### Calculated maximum gap near the Fermi level and substitution energy for point defects in crystals that contain arsenic

Here are 14 point defects in crystals that contain arsenic, each with its maximum gap near the Fermi level and substitution energy. None of these numbers is measured. They come from PBEsol calculations that I ran in the unnamed plane-wave code.

| crystal | crystal structure | defect | max. gap near the Fermi level (eV) | substitution energy (eV) |
|---|---|---|---|---|
| CdSiAs2 | I-42d | Hg-doped, cell of 40 atoms | 0.514 | 0.4 |
| Ba3AlAs3 | Cmce | Sr-doped, cell of 28 atoms | 0.601 | 0.1 |
| Cd2AsP3 | C2 | In-doped, cell of 24 atoms | 0.330 | 0.4 |
| OsAs2 | Pnnm | Ge-doped, cell of 24 atoms | 0.564 | 0.9 |
| Ga5AsP4 | Cm | Sn-doped, cell of 30 atoms | 1.232 | 1.7 |
| AlGa5As3P3 | Pm | Bi-doped, cell of 24 atoms | 0.585 | 1.5 |
| Mg2Si2AsP3 | C2 | Sb-doped, cell of 32 atoms | 0.998 | 1.1 |
| Al4Ga4As3P5 | Cm | Si-doped, cell of 32 atoms | 0.974 | 2.0 |
| BeSnAs2 | I-42d | Al-doped, cell of 32 atoms | 0.602 | -0.2 |
| AlGa3As2P2 | Cm | Cd-doped, cell of 32 atoms | 0.955 | 1.4 |
| Al2In3As5 | R3m | Mg-doped, cell of 40 atoms | 0.281 | 0.0 |
| BAs | – | O-doped, sheet, cell of 32 atoms | 0.778 | -0.3 |
| LuAsO4 | I4_1/amd | P-doped, cell of 48 atoms | 3.877 | -3.9 |
| Ga4AsP3 | Amm2 | Zn-doped, cell of 32 atoms | 1.076 | 0.8 |

The substitution energy tells me little about the maximum gap near the Fermi level here. The two do not seem to be related in any clear way. If I sort the table by maximum gap near the Fermi level, P-doped LuAsO4 comes out on top at 3.877 eV and Mg-doped Al2In3As5 at the bottom at 0.281 eV. The defects carry no charge, and their energies refer to atoms exchanged with the pure elements.